**Computed Young's modulus and elastic constant C12 for a set of crystals of three elements**

For 17 crystals of three elements, the Young's modulus and elastic constant C12 listed here were obtained from calculations with r2SCAN+D3(BJ), carried out in VASP 6.6.1.

```
crystal	Young's modulus (GPa)	C12 (GPa)
HgCdSe2 (P-4m2)	38.60	35
La2GeCl2 (R-3m)	38.70	23
SrTl2O2 (R-3m)	51.09	39
CdPSe3 (R-3)	41.21	31
Rb2GeF6 (P-3m1)	45.82	25
La2GeI2 (R-3m)	35.37	16
GaInSe2 (R3m)	49.39	25
Al4PN3 (P-43m)	241.78	127
WTeS (P6_3mc)	100.66	37
CdAsSe3 (R-3)	40.05	28
HgCdTe2 (P-4m2)	37.38	26
TeCO (R3m)	12.00	4
La2GeBr2 (R-3m)	37.26	20
Ga2AsP (P-4m2)	130.68	29
ZrSeS (P3m1)	60.40	27
HfSeS (P3m1)	63.08	27
GaInTe2 (P-6m2)	34.32	18
```

Taken as a whole, the table shows a higher Young's modulus for crystals whose elastic constant C12 is higher. Compare HgCdSe2 and GaInSe2: the elastic constant C12 is higher for HgCdSe2 (35 GPa against 25 GPa), whereas the Young's modulus of HgCdSe2 is lower (38.60 GPa against 49.39 GPa). This does not follow the tendency. The values of elastic constant C12 lie between 4 GPa, found for TeCO, and 127 GPa, found for Al4PN3.